For this exercise, 9 crystals that contain thallium were calculated with PBEsol in Quantum ESPRESSO, and the table gives their band gap and formation energy. The mean atomic mass is taken from the formula, not computed in the calculations.

```
crystal	structure	band gap (eV)	formation energy (eV/atom)	mean atomic mass (u)
Tl4As3	R-3m	0.0	0.165	148.9
Y3MgTl2	P-3m1	0.0	-0.395	116.6
TlSbTe2	P4/mmm	0.0	0.055	145.3
La3Zn2Tl	P-3m1	0.0	-0.319	125.3
AlTl	Cmmm	0.0	0.282	115.7
InTlTe5	I-4	0.3	-0.104	136.7
ScTlSeS	P2/m	0.3	-1.319	90.1
RbTlNiF4	I4mm	0.6	-2.032	60.6
Tl2BrCl	Imma	1.8	-0.930	131.0
```

Looking down the formation energy column, the largest value belongs to AlTl (0.282 eV/atom) and the smallest to RbTlNiF4 (-2.032 eV/atom). If we order the crystals by formation energy, the band gap mostly falls along the list. A case that runs against it is InTlTe5, whose formation energy of -0.104 eV/atom exceeds the -0.395 eV/atom of Y3MgTl2, while its band gap of 0.3 eV is larger than the value for Y3MgTl2, 0.0 eV. With PBEsol, calculated band gaps usually fall below the measured values.